## Computed maximum zone-centre phonon frequency without LO shift and lattice parameter a in crystals with the Heusler structure

The following 6 crystals with the Heusler structure are listed with their maximum zone-centre phonon frequency without LO shift and lattice parameter a, as calculated with PBEsol in the program CP2K.

| crystal | max. phonon at Γ, no LO shift (cm⁻¹) | a (Å) |
|---|---|---|
| LiAl2Ir | 444.13 | 6.010 |
| LiAl2Pd | 429.36 | 6.075 |
| LiCdPd2 | 343.70 | 6.244 |
| HfAu2Sn | 119.80 | 6.801 |
| TiTaNb2 | 210.69 | 6.522 |
| LiAl2Rh | 441.98 | 6.015 |

The order of the crystals by maximum zone-centre phonon frequency without LO shift is the exact reverse of their order by lattice parameter a. Taking the 3 crystals that contain aluminium as a group, their mean lattice parameter a is 6.033 Å. The remaining crystals average 6.522 Å.